**Calculated values of density and volume per atom for crystals of four elements**

The table lists the density and volume per atom of 10 crystals of four elements, calculated with PET-MAD-S 1.6+D3(BJ) in UPET 0.3.1. No calculation was needed for the mean atomic mass, which followed from the formula.

```
crystal             mean atomic mass (u)  density (g/cm³)  volume per atom (Å³)
K2AlAgCl6 (Fm-3m)                  42.57            2.850                 24.81
CuHClF (R3m)                       29.75            2.911                 16.97
LiZrCuS3 (Cmcm)                    42.98            4.016                 17.77
ZrSnSeS3 (P3m1)                    64.18            4.480                 23.79
ZnCd2SeS2 (P3m1)                   72.22            4.984                 24.06
ScAlGaN3 (Imm2)                    30.61            5.314                  9.57
MgAg2SnTe4 (I-42m)                108.64            5.471                 32.98
CdAg2SnTe4 (I-42m)                119.66            5.952                 33.38
TaInSe2S2 (Pm)                     86.31            6.102                 23.49
Ba3ZrTi2O9 (P-3m1)                 49.53            6.197                 13.27
```

CdAg2SnTe4 had the largest volume per atom, at 33.38 Å³, and ScAlGaN3 the smallest, at 9.57 Å³. The mean atomic mass mostly rose with the volume per atom across the table.

K2AlAgCl6 (volume per atom 24.81 Å³, mean atomic mass 42.57 u) and TaInSe2S2 (volume per atom 23.49 Å³, mean atomic mass 86.31 u) did not fit: the crystal with the larger volume per atom had the lower mean atomic mass. The mean volume per atom was 30.39 Å³ for the 3 crystals that contain silver and 18.42 Å³ for all other entries.